### Volume per atom, net spin moment per atom and formation energy computed for crystals that contain manganese

Here are 10 crystals that contain manganese with their volume per atom, net spin moment per atom and formation energy. The values were calculated with PBE+U, using VASP 6.6.1. The mean atomic mass column did not need any calculation, since it comes straight from the chemical formula.

| crystal | structure | volume per atom (Å³) | mean atomic mass (u) | net moment per atom (μB) | formation energy (eV/atom) |
|---|---|---|---|---|---|
| V4Mn3AgO12 | C2/m | 10.57 | 33 | 0.9 | -2.15 |
| MnCu2AgF7 | C2/m | 14.24 | 38 | 0.6 | -2.02 |
| RbNa2MnF5 | P4/mbm | 16.20 | 31 | 0.6 | -2.81 |
| RbTiMnF7 | Cmcm | 14.63 | 32 | 0.5 | -3.40 |
| Na12Li2Mn2O9 | P-3 | 14.14 | 22 | 0.4 | -1.61 |
| MnZnAg2F7 | Imma | 14.17 | 43 | 0.4 | -2.17 |
| Sr3HfMn2O9 | P-3m1 | 12.71 | 46 | 0.0 | -2.87 |
| Li3MnNi4O8 | C2/m | 8.98 | 27 | 0.0 | -1.66 |
| MnTl3ReO8 | Cm | 18.86 | 76 | 0.0 | -1.55 |
| Cs2Ti3MnO9 | C2/m | 16.17 | 41 | 0.0 | -2.88 |

Of the crystals in the table, MnTl3ReO8 has the highest formation energy (-1.55 eV/atom) and RbTiMnF7 the lowest formation energy (-3.40 eV/atom). The volume per atom does not follow the formation energy in any obvious way in this set.